For 8 crystals of three elements we have calculated the formation energy, maximum zone-centre phonon frequency without LO shift and mean nearest-neighbour distance with PET-OMat-S, using UPET 0.3.1, and the results are collected in the following table.

```
crystal	structure	formation energy (eV/atom)	max. phonon at Γ, no LO shift (cm⁻¹)	mean nearest-neighbour distance (Å)
Si2Pb3C3	P3m1	0.882	1085.6	2.1498
GaBSb2	P3m1	0.301	505.4	2.4093
SiGe2Sn	P3m1	0.100	365.1	2.5138
NiPtSi	P3m1	-0.526	364.0	2.3492
Al5PtW2	P4/mmm	-0.167	347.0	2.7270
AlPtW6	P-4m2	-0.014	334.4	2.5747
Na6GeS	P-6m2	-0.353	195.4	2.9540
KHgBr3	R3c	-1.071	144.8	2.8971
```

The table suggests that the mean nearest-neighbour distance generally runs against the maximum zone-centre phonon frequency without LO shift: crystals whose maximum zone-centre phonon frequency without LO shift is higher mostly have a mean nearest-neighbour distance that is smaller. GaBSb2 is one case that doesn't fit. Its maximum zone-centre phonon frequency without LO shift of 505.4 cm⁻¹ is higher than the 364.0 cm⁻¹ of NiPtSi. Its mean nearest-neighbour distance of 2.4093 Å is larger than the 2.3492 Å of NiPtSi.